Minimum direct gaps of crystals that contain fluorine

The table listed the minimum direct gaps of 9 crystals that contain fluorine, calculated with PW91 in GPAW. Structural relaxation had been carried out earlier with a different method, PBEsol. The mean atomic mass came from the formula alone and needed no calculation.

| crystal | structure | minimum direct gap (eV) | mean atomic mass (u) |
|---|---|---|---|
| LuOF | R-3m | 3.6 | 70 |
| LuF3 | P-3m1 | 6.9 | 58 |
| BaCaF4 | R-3m | 6.8 | 42 |
| LuTeF | R-3m | 0.8 | 107 |
| LuSF | R-3m | 3.1 | 75 |
| RbMgF3 | cubic perovskite | 7.4 | 33 |
| SrCaF4 | R-3m | 7.3 | 34 |
| LuSeF | R-3m | 2.5 | 91 |
| ScF3 | R-3c | 6.1 | 25 |

RbMgF3 showed the largest minimum direct gap in the table (7.4 eV), while the smallest minimum direct gap, 0.8 eV, was found for LuTeF. The table showed a tendency for crystals of larger minimum direct gap to have a lower mean atomic mass. Not every crystal followed this tendency. LuF3, with a minimum direct gap of 6.9 eV, had a larger minimum direct gap than ScF3 (6.1 eV), yet its mean atomic mass of 58 u was higher than the 25 u of ScF3. The series LuOF 3.6 eV, LuSF 3.1 eV, LuSeF 2.5 eV, LuTeF 0.8 eV showed the minimum direct gap decreasing steadily as one element moved down its group.